# Table of density, band gap and lattice parameter a: crystals of space group P-4m2 that contain germanium

This table holds calculated density, band gap and lattice parameter a for 9 crystals of space group P-4m2 that contain germanium. The method was LDA, and the program was Quantum ESPRESSO 7.5. Mean atomic masses come from the formulas, not from the calculations. The band gaps from LDA usually fall short of measured ones.

```
crystal     mean atomic mass (u)  density (g/cm³)  band gap (eV)  a (Å)
Si2GeC                     35.20             4.02            0.0  3.393
GeSiC2                     31.18             4.77            1.4  3.134
SiGeSn2                    84.53             5.20            0.0  4.247
Ti2Pt2SiGe                 97.77             9.81            0.9  4.124
Ge2SnPb                   117.79             6.72            0.0  4.350
Ge2SnC                     69.00             6.13            0.0  3.548
Si3Ge                      39.22             3.22            0.2  3.853
ZrGeO4                     37.98             6.15            1.2  3.407
Ga2FeMoGe2                 72.75             7.99            0.0  3.966
```

As a rule, though not in every case, the crystals with a larger lattice parameter a also have a higher mean atomic mass. The tendency fails for SiGeSn2 and Ti2Pt2SiGe: lattice parameter a 4.247 Å against 4.124 Å, mean atomic mass 84.53 u against 97.77 u. The crystal with the larger lattice parameter a, SiGeSn2, has the lower mean atomic mass. The largest lattice parameter a is that of Ge2SnPb, at 4.350 Å, and the smallest is that of GeSiC2, at 3.134 Å. For the 3 crystals that contain carbon, the lattice parameter a averages 3.358 Å. The remaining crystals average 3.991 Å.